This entry collects the density of states near the Fermi level and defect formation energy of 14 point defects in crystals that contain zirconium. The values are results of PBE calculations performed with Quantum ESPRESSO.

```
crystal,crystal structure,defect,DOS within 0.4 eV of the Fermi level (states/eV per atom),defect formation energy (eV)
ZrAlB4,Pmmm,"Zr vacancy, cell of 23 atoms",0.178,3.43
ZrHf2C2N,P3m1,"Zr-on-Hf antisite (next to 3 C and 3 N), +2.4% biaxial strain in the (0001) plane, cell of 24 atoms",0.182,0.06
ZrHfCN,R3m,"C-on-N antisite, cell of 28 atoms",0.235,1.62
Ba2ZrNbO6,Fm-3m,"O vacancy, cell of 29 atoms",0.295,6.27
Zr3HfN4,I4/mmm,"Zr-on-Hf antisite, cell of 32 atoms",0.331,-0.09
ZrN,rock salt,"O interstitial, cell of 33 atoms",0.331,-0.13
ZrTi3Si4,Pm,"Zr-on-Ti antisite (site 2 of 3), cell of 32 atoms",0.397,-0.10
ZrAs,P6_3/mmc,"As vacancy (site 2 of 2), cell of 31 atoms",0.426,3.65
ZrTiSi2,Pmn2_1,"Zr interstitial, cell of 33 atoms",0.428,4.56
Zr3CN,R3c,"O interstitial, cell of 31 atoms",0.512,-5.11
Zr3TiN2,Amm2,"N vacancy (next to 2 Ti and 4 Zr), cell of 23 atoms",0.662,4.04
ZrVSi,P4/nmm,"Si vacancy, cell of 23 atoms",0.735,4.16
Zr2CuOs,P4/mmm,"Zr-on-Cu antisite, cell of 32 atoms",0.829,1.47
ZrFe2,cubic Laves,"Fe vacancy, cell of 23 atoms",0.922,2.80
```

The density of states near the Fermi level ranges from 0.178 states/eV per atom for the Zr vacancy in ZrAlB4 to 0.922 states/eV per atom for the Fe vacancy in ZrFe2. No clear relation between the density of states near the Fermi level and the defect formation energy can be discerned in this table. The energies given here are for neutral defects and assume exchange of atoms with the pure elements.